Calculations with PBEsol in SIESTA have now been completed for 10 crystals of the NiAs type, and the table presents the resulting density and mean nearest-neighbour distance.

```
crystal  density (g/cm³)  mean nearest-neighbour distance (Å)
KS                  2.16                                 3.14
AlP                 3.00                                 2.52
SiGe                4.64                                 2.62
ScAs                4.83                                 2.74
InS                 5.49                                 2.82
ZrS                 5.95                                 2.62
CuSn                8.25                                 2.59
BaPt                9.42                                 2.93
AuHg               14.74                                 2.80
TaN                15.43                                 2.20
```

Within this set of crystals, the mean nearest-neighbour distance gives no reliable indication of the density. The largest mean nearest-neighbour distance in the table belongs to KS (3.14 Å), the smallest to TaN (2.20 Å).